The table lists the change in volume per atom and distance to the site's neighbours of 16 point defects in crystals that contain silicon, which we calculate with PBEsol in Quantum ESPRESSO 7.5.

```
crystal,crystal structure,defect,change in volume (%),mean distance to neighbours (Å)
ZrHfSi2S2,P4mm,"Ti-doped, cell of 24 atoms",-1.4,2.664
Si5C,P-6m2,10% B,-8.3,1.665
Si3Pb,R3m,8.33% As,1.0,2.626
Si2C3,R-3m,16.7% B,3.6,1.956
Mn3Fe3Si2,P-6m2,16.7% Ga,1.4,2.518
SiO2,rutile,12.5% F,11.1,1.994
Ni3PtSiGe,P3m1,25% Pd,-0.6,2.525
Si,I4_1/amd,6.25% In,5.0,2.743
NiSi2,fluorite,6.25% Co,-0.5,2.308
Ti3NbSi2Ge2,Pmmm,12.5% Al,-0.2,2.759
Si3Ge,R3m,"Sb-doped, cell of 28 atoms",1.3,2.569
CoNi2Si6,P-3m1,"As-doped, cell of 36 atoms",1.2,2.566
PtSi,Pnma,25% Ge,2.2,2.651
Si3N4,I-43d,12.5% O,1.5,1.813
Co4Si3Ge,R3,12.5% Ni,0.5,2.541
SnSiO4,P2,4.17% N,-1.5,1.769
```

Of all entries, SiO2 with 12.5% F shows the largest change in volume per atom (11.1 %) and Si5C with 10% B the smallest change in volume per atom (-8.3 %). In this table, distance to the site's neighbours and change in volume per atom show no clear relation.